**Worked example: substitution energy and gap between filled and empty levels of thallium-doped crystals**

For this exercise we calculated the substitution energy and gap between filled and empty levels of 11 thallium-doped crystals with r2SCAN, using VASP 6.6.1, and collected the results in the table.

| crystal | crystal structure | defect | substitution energy (eV) | gap between filled and empty levels (eV) |
|---|---|---|---|---|
| KNiF3 | cubic perovskite | Tl-doped, cell of 30 atoms | 2.5 | 3.05 |
| BaIn2O4 | P2_1/m | Tl-doped, cell of 28 atoms | 2.6 | 2.35 |
| In3AgP2Se2 | P-4m2 | Tl-doped, cell of 32 atoms | 1.1 | 0.31 |
| In4CuAg3Te8 | P-4 | Tl-doped, cell of 32 atoms | 0.8 | 0.27 |
| MgZnCd2TeS3 | Pm | Tl-doped, cell of 32 atoms | 1.6 | 0.06 |
| WSi2 | P6_222 | Tl-doped, cell of 27 atoms | 3.6 | 0.00 |
| CdCuAgSiS4 | I-4 | Tl-doped, cell of 32 atoms | 1.3 | 0.00 |
| Y2CdS4 | spinel | Tl-doped, cell of 28 atoms | 1.3 | 0.00 |
| CdP2 | Pna2_1 | Tl-doped, cell of 24 atoms | 1.4 | 0.00 |
| Zn3AlInO6 | R3m | Tl-doped, cell of 44 atoms | 3.0 | 0.00 |
| SnPb3S4 | P4/mmm | Tl-doped, cell of 32 atoms | 0.0 | 0.00 |

In this table the substitution energy and the gap between filled and empty levels show no clear relation to each other. No crystal in the table exceeds Tl-doped WSi2 in substitution energy (3.6 eV), and none falls below Tl-doped SnPb3S4 (0.0 eV).

These are neutral defects. The energies assume that atoms are exchanged with the pure elements.